Each row of the table below is one of 16 crystals that contain zinc. The columns give the elastic constant C11, elastic constant C33, volume per atom and elastic constant C44, which we calculated with PET-OMat-S in UPET.

| crystal | C11 (GPa) | C33 (GPa) | volume per atom (Å³) | C44 (GPa) |
|---|---|---|---|---|
| ZnAu2GeTe4 (I-4) | 60.4 | 56.4 | 30.97 | 24 |
| Zn5Te2S3 (I-4m2) | 101.8 | 75.9 | 23.68 | 36 |
| Zn2CdHgS4 (P3m1) | 85.0 | 110.1 | 23.29 | 20 |
| Mg3Zn2CdS6 (P3m1) | 88.7 | 103.2 | 22.62 | 19 |
| MgZn2SeS2 (P3m1) | 99.4 | 107.7 | 22.31 | 20 |
| Mg6Zn2AlN (P4/mmm) | 83.2 | 96.5 | 21.60 | 1 |
| HfZn2Ga (P4/mmm) | 161.7 | 154.0 | 16.47 | 65 |
| CaZnCd2O4 (P3m1) | 118.6 | 119.6 | 16.13 | 19 |
| ZnPt6Sn (P4/mmm) | 281.3 | 239.7 | 15.92 | 72 |
| ZnSnN2 (P3m1) | 228.2 | 216.2 | 14.05 | 51 |
| Zn4GaNi5 (P4/m) | 214.3 | 175.7 | 12.09 | 96 |
| Mn3Zn2Co6Sb (P-3m1) | 303.7 | 325.8 | 12.07 | 70 |
| ZnFe2Co (P4/mmm) | 163.5 | 205.8 | 12.01 | 103 |
| Mn6ZnAgC2 (P4/mmm) | 207.4 | 222.4 | 11.73 | 60 |
| ZnCo6P4 (P-6m2) | 332.5 | 281.7 | 11.27 | 75 |
| Li2TiZnO4 (P-6m2) | 170.0 | 178.9 | 10.80 | 66 |

- The elastic constant C44 was highest for ZnFe2Co at 103 GPa and lowest for Mg6Zn2AlN at 1 GPa.
- As a rule, a higher elastic constant C11 went along with a higher elastic constant C44 in this table. The rule was a tendency, and it had exceptions.
- The trend did not hold for every pair. ZnSnN2 had the higher elastic constant C11 (228.2 GPa against 163.5 GPa), yet its elastic constant C44 (51 GPa) was lower than that of ZnFe2Co (103 GPa).
- The tendency did not hold for CaZnCd2O4 and ZnAu2GeTe4 either. Although CaZnCd2O4 had a higher elastic constant C11 (118.6 GPa, compared with 60.4 GPa for ZnAu2GeTe4), its elastic constant C44 (19 GPa) was lower than that of ZnAu2GeTe4 (24 GPa).